For 9 crystals that contain sulfur, the table reports the bulk modulus and elastic constant C33. All entries come from PBEsol calculations that we run in VASP.

| crystal | bulk modulus (GPa) | C33 (GPa) |
|---|---|---|
| TiS2 (I-42d) | 14.28 | 34.2 |
| LaTlS2 (R-3m) | 45.93 | 63.8 |
| Hg4TeSe2S (P-42m) | 50.25 | 60.0 |
| Pb2SeS (R-3m) | 56.79 | 81.3 |
| Mg2Zn2SeS3 (P3m1) | 63.98 | 111.0 |
| CdPbS2 (R-3m) | 71.56 | 100.8 |
| GaAuS2 (R-3m) | 80.40 | 328.4 |
| AlGaS3 (R-3) | 98.27 | 169.5 |
| SO3 (R-3c) | 184.29 | 539.6 |

The table spans elastic constant C33 values between 34.2 GPa, for TiS2, and 539.6 GPa, for SO3. A higher elastic constant C33 mostly goes with a higher bulk modulus in this set. The trend does not hold for LaTlS2 and Hg4TeSe2S. Although the elastic constant C33 of LaTlS2 is higher (63.8 GPa against 60.0 GPa), its bulk modulus is lower (45.93 GPa against 50.25 GPa).